Below: formation energy and refractive index for 13 crystals that contain chlorine, as calculated with PBEsol in VASP 6.6.1.

\begin{tabular}{lrrr}
\hline
crystal & structure & formation energy (eV/atom) & long-wavelength refractive index \\
\hline
KS3Cl & R3m & -0.373 & 2.04 \\
CsRbAgSbCl6 & F-43m & -1.318 & 2.19 \\
CsKCd2Cl6 & Fm-3m & -1.484 & 1.85 \\
CsRbLiInCl6 & F-43m & -1.697 & 1.77 \\
Na2AlH4ClO4 & P4/nmm & -1.739 & 1.56 \\
K2BrCl & R-3m & -1.914 & 1.58 \\
Cs3KCl4 & Pm-3m & -1.979 & 1.57 \\
Na3Cl2F & I4/mmm & -2.056 & 1.54 \\
K3Mo2ClO7 & P6\_3/mmc & -2.100 & 1.72 \\
BaBiClO2 & Cmcm & -2.106 & 2.08 \\
Cs4Cl3F & Pm-3m & -2.120 & 1.56 \\
SrCl2 & P-62m & -2.537 & 1.84 \\
BaCl2 & P-62m & -2.596 & 1.85 \\
\hline
\end{tabular}

- The refractive index and the formation energy did not follow each other in any clear way here.
- The formation energy was highest for KS3Cl (−0.373 eV/atom) and lowest for BaCl2 (−2.596 eV/atom).
- The refractive index of CsKCd2Cl6 (1.85) was close to that of SrCl2 (1.84). Their formation energy still differed clearly, at −1.484 eV/atom against −2.537 eV/atom.